In the following table, 7 crystals with the rock-salt structure that contain tellurium are compared by their density and volume per atom. These values come from calculations with SCAN in GPAW. Unlike the other columns, the mean atomic mass was not calculated in the runs but simply worked out from the formula.

```
crystal	density (g/cm³)	volume per atom (Å³)	mean atomic mass (u)
ZnTe	6.993	22.9	96.5
GeTe	6.388	26.0	100.1
CdTe	7.213	27.6	120.0
InTe	6.797	29.6	121.2
SnTe	6.457	31.7	123.2
PbTe	8.161	34.1	167.4
BaTe	4.986	44.1	132.5
```

Among these crystals, the volume per atom is largest for BaTe (44.1 Å³) and smallest for ZnTe (22.9 Å³). Crystals with a higher mean atomic mass mostly have a larger volume per atom as well, although this is a tendency and not a strict rule.

PbTe and BaTe go against this tendency. PbTe has the higher mean atomic mass of the two (167.4 u against 132.5 u), but its volume per atom (34.1 Å³) is smaller than that of BaTe (44.1 Å³). For GeTe 26.0 Å³, SnTe 31.7 Å³, PbTe 34.1 Å³, where only one element is replaced by the next one down its group, the volume per atom goes up with each step.